**Computed gap between filled and empty levels, defect formation energy and maximum atomic spin moment for zirconium vacancies in crystals that contain oxygen**

We calculate the gap between filled and empty levels, defect formation energy and maximum atomic spin moment of 9 zirconium vacancies in crystals that contain oxygen with PBEsol, using VASP, and collect the values in the table below.

| crystal | crystal structure | defect | gap between filled and empty levels (eV) | defect formation energy (eV) | max. spin moment of an atom (μB) |
|---|---|---|---|---|---|
| ZrHf3O8 | P-4m2 | Zr vacancy, cell of 47 atoms | 0.13 | 16.54 | 0.53 |
| ZrZnO3 | R3c | Zr vacancy, cell of 39 atoms | 0.00 | 15.79 | 0.31 |
| ZrHfO4 | P-4m2 | Zr vacancy, +1% biaxial strain in the (001) plane, cell of 23 atoms | 0.11 | 16.47 | 0.55 |
| Zr2HfSiO8 | I-4 | Zr vacancy (4-fold site), cell of 23 atoms | 0.07 | 16.39 | 0.54 |
| Zr3HfO8 | P-42m | Zr vacancy (site 1 of 2), cell of 23 atoms | 0.16 | 16.50 | 0.56 |
| ZrO2 | P4_2/nmc | Zr vacancy, cell of 47 atoms | 0.12 | 16.57 | 0.52 |
| Zr2HfTiO8 | I-42m | Zr vacancy, cell of 23 atoms | 0.00 | 16.58 | 0.43 |
| ZrHf2TiO8 | P-42m | Zr vacancy, cell of 47 atoms | 0.00 | 16.48 | 0.22 |
| Zr3GeO8 | I-42m | Zr vacancy (8-fold site), cell of 47 atoms | 0.00 | 17.30 | 0.41 |

Where the maximum atomic spin moment is larger, the gap between filled and empty levels is mostly larger too. The tendency does not hold between the Zr vacancy in ZrHfO4 and the Zr vacancy in ZrHf3O8: the maximum atomic spin moment is 0.55 μB for the Zr vacancy in ZrHfO4 and 0.53 μB for the Zr vacancy in ZrHf3O8, but the gap between filled and empty levels is 0.11 eV for the Zr vacancy in ZrHfO4 and 0.13 eV for the Zr vacancy in ZrHf3O8, so the Zr vacancy in ZrHfO4 has the smaller gap between filled and empty levels.